We report the minimum direct gap, density and mean nearest-neighbour distance of 14 crystals that contain tantalum, calculated at the PBEsol level with VASP 6.6.1. Mean atomic masses follow directly from the chemical formulae and were not computed.

| crystal | minimum direct gap (eV) | density (g/cm³) | mean atomic mass (u) | mean nearest-neighbour distance (Å) |
|---|---|---|---|---|
| K3Ta2NbB2O12 (Amm2) | 2.5 | 4.968 | 39.29 | 1.8414 |
| Ta3VO10 (Cm) | 0.8 | 5.128 | 53.84 | 1.8458 |
| K3TaNb2O9 (Amm2) | 2.3 | 5.445 | 41.87 | 2.0958 |
| Ca2TaAlO6 (Fm-3m) | 3.5 | 5.659 | 38.41 | 2.0488 |
| TaVO5 (Cm) | 1.8 | 5.737 | 44.56 | 1.7926 |
| KTaO3 (R-3) | 4.6 | 5.879 | 53.61 | 2.0794 |
| TaCuO3 (Cmcm) | 1.2 | 6.533 | 58.50 | 1.8982 |
| ScTaO4 (P2/c) | 4.1 | 6.917 | 48.32 | 1.9554 |
| NaLiTa2O6 (Cmmm) | 2.8 | 6.972 | 48.78 | 2.0679 |
| Ba3CaTa2O9 (P-3m1) | 3.4 | 7.262 | 63.86 | 2.1814 |
| LaTaO4 (P2/c) | 4.1 | 7.835 | 63.98 | 2.0061 |
| SrTaNO2 (C2/m) | 1.1 | 7.973 | 62.91 | 2.1223 |
| Ta2GeSnO8 (P-4m2) | 0.5 | 8.717 | 56.77 | 2.0537 |
| TaCuO3 (R-3c) | 0.8 | 8.871 | 58.50 | 1.9781 |

Crystals with a higher density tend to have a higher mean atomic mass as well. This does not hold for TaVO5 and Ta3VO10: TaVO5 has the higher density (5.737 g/cm³ against 5.128 g/cm³), but its mean atomic mass is lower (44.56 u against 53.84 u). More room per atom explains why Ta3VO10 is less dense than TaVO5 although its atoms are heavier. Its volume per atom is 17.4 Å³, compared with 12.9 Å³, and density is mean atomic mass over volume per atom. Among all entries, TaCuO3 (R-3c) has the highest density at 8.871 g/cm³, while K3Ta2NbB2O12 has the lowest at 4.968 g/cm³.